The elastic constant C12 and density given here for 9 crystals of space group I4/mmm were calculated, with PET-OMat-S as the method and UPET as the code.

```
crystal	C12 (GPa)	density (g/cm³)
Ti2NbN3	227.9	6.29
Hf5C2N3	172.4	13.24
Hf2VC3	151.8	10.71
TaAl2Ni	122.0	8.21
Co4NiSi10	105.3	4.96
Ag4WO4	104.5	8.52
AlSn2	27.6	6.01
CaMnSb2	22.9	5.60
BaLi2Se2	10.7	4.38
```

Of all entries, Ti2NbN3 has the highest elastic constant C12 (227.9 GPa), while BaLi2Se2 has the lowest (10.7 GPa). In most cases, the crystal with the higher elastic constant C12 also has the higher density. An example that does not fit is Ti2NbN3, whose elastic constant C12 (227.9 GPa) is higher than that of Hf2VC3 (151.8 GPa), although its density (6.29 g/cm³) is lower than that of Hf2VC3 (10.71 g/cm³).